Calculations with r2SCAN in the unnamed code provided the band gap and lattice parameter a of 6 crystals of space group P4, which are summarized in the table below. Unlike the other columns, the mean atomic mass is taken from the formula and not from the calculations.

```
crystal    band gap (eV)  mean atomic mass (u)  a (Å)
W3MoO12            1.150                    52   5.20
W3MoS12            1.099                    65   5.81
WMo2TeO12          0.997                    43   5.23
WMo3O12            0.902                    41   5.16
W3MoSe12           0.668                   100   6.19
MoSe3O12           0.277                    33   4.84
```

When the crystals are compared pairwise, the one with the higher mean atomic mass mostly has the larger lattice parameter a too. An exception is found in W3MoO12 and WMo2TeO12. The mean atomic mass is 52 u for W3MoO12 and 43 u for WMo2TeO12, so W3MoO12 has the higher mean atomic mass, while its lattice parameter a, 5.20 Å, is smaller than that of WMo2TeO12, 5.23 Å. Each step down the group in the series W3MoO12 5.20 Å, W3MoS12 5.81 Å, W3MoSe12 6.19 Å brings a higher value of the lattice parameter a.